# Calculated shear modulus and formation energy of crystals that contain gallium

We calculated the shear modulus and formation energy of 12 crystals that contain gallium with PET-MAD-S 1.6, using UPET, and list them in the following table.

```
crystal,shear modulus (GPa),formation energy (eV/atom)
ZrHf5AlGaN2 (Cm),88.86,-1.086
Cs2LiGaHF5 (Cm),11.96,-2.641
YScTa2Ga4As4 (C222),74.54,-0.433
AlGa3Sb2P2 (Amm2),36.74,-0.329
Ga6Bi5Sb (Cm),24.93,-0.061
AlGa2In3AsN5 (P3m1),54.37,-0.296
ScAl2GaN4 (P2/m),175.29,-1.309
GaInAu2S6 (P1),17.77,-0.374
GaInN2 (P4/mmm),122.30,0.050
SrGa2 (P6/mmm),34.73,-0.616
Zn4AlGaAg2Se8 (Amm2),22.73,-0.746
Al9GaIn2N12 (P31m),106.26,-1.256
```

Values of formation energy range from -2.641 eV/atom for Cs2LiGaHF5 to 0.050 eV/atom for GaInN2. Compared across the table, shear modulus and formation energy follow no evident pattern.